**Computed density of states near the Fermi level and change in volume per atom for point defects in crystals that contain carbon**

This table holds density of states near the Fermi level and change in volume per atom for 13 point defects in crystals that contain carbon. The calculations used PBEsol as implemented in Quantum ESPRESSO 7.5.

| crystal | crystal structure | defect | DOS within 0.4 eV of the Fermi level (states/eV per atom) | change in volume (%) |
|---|---|---|---|---|
| NbC | rock salt | 12.5% Si | 0.3 | 6.440 |
| GaMo2C | P6_3/mmc | 25% N | 0.6 | −0.057 |
| LaB2C2 | P4/mbm | 12.5% P | 0.2 | 5.408 |
| Nb4InC3 | P6_3/mmc | 25% Zn | 0.3 | −1.208 |
| TaNbC | Cm | 16.7% P | 0.4 | 4.780 |
| Ta2W3C2N3 | P3m1 | 16.7% H | 0.2 | −0.332 |
| Ti2CN | R-3m | 25% Pb | 0.2 | 17.869 |
| TaNbC2 | R-3m | N-doped, cell of 28 atoms | 0.3 | −0.224 |
| Hf5Nb3C8 | P4/mmm | 12.5% P | 0.3 | 5.621 |
| SnC | P3m1 | 8.33% N | 0.1 | 0.266 |
| Nb3CN2 | P-6m2 | W-doped, cell of 24 atoms | 0.3 | −0.694 |
| Si2GeC | R3m | 25% Sb | 0.3 | 18.105 |
| LiC6 | P6/mmm | 5.56% B | 0.1 | 2.519 |

The largest change in volume per atom is found for Si2GeC with 25% Sb (18.105 %), the smallest change in volume per atom for Nb4InC3 with 25% Zn (−1.208 %). The density of states near the Fermi level and the change in volume per atom show no clear relation in this table.